Crystals that contain tellurium and their computed minimum direct gaps

For 10 crystals that contain tellurium I ran PBEsol calculations in ABINIT 10.8.3. The table shows the resulting minimum direct gaps. The mean atomic mass isn't a calculated result. It follows directly from the formula.

\begin{tabular}{lrr}
\hline
crystal & mean atomic mass (u) & minimum direct gap (eV) \\
\hline
HgTe (P3\_221) & 164 & 0.6 \\
Zn5TeSe4 (I-4m2) & 77 & 1.0 \\
Pb2TeS (R-3m) & 144 & 0.4 \\
Li4TeO5 (P-1) & 24 & 3.0 \\
CaTe (zinc blende) & 84 & 3.1 \\
K2LaScTe4 (C2/m) & 97 & 1.1 \\
GeTe (R3m) & 100 & 0.5 \\
Mg2TeSe (P3m1) & 64 & 1.7 \\
Pb2TeSe (R-3m) & 155 & 0.4 \\
RbInTe2 (I4/mcm) & 114 & 1.3 \\
\hline
\end{tabular}

I see a tendency for a higher mean atomic mass to come with a smaller minimum direct gap, with a few entries that don't follow it. I'd point to HgTe and Pb2TeS as one exception. The mean atomic mass is 164 u for HgTe and 144 u for Pb2TeS, while the minimum direct gap is 0.6 eV for HgTe and 0.4 eV for Pb2TeS, so the minimum direct gap of HgTe is larger despite its higher mean atomic mass.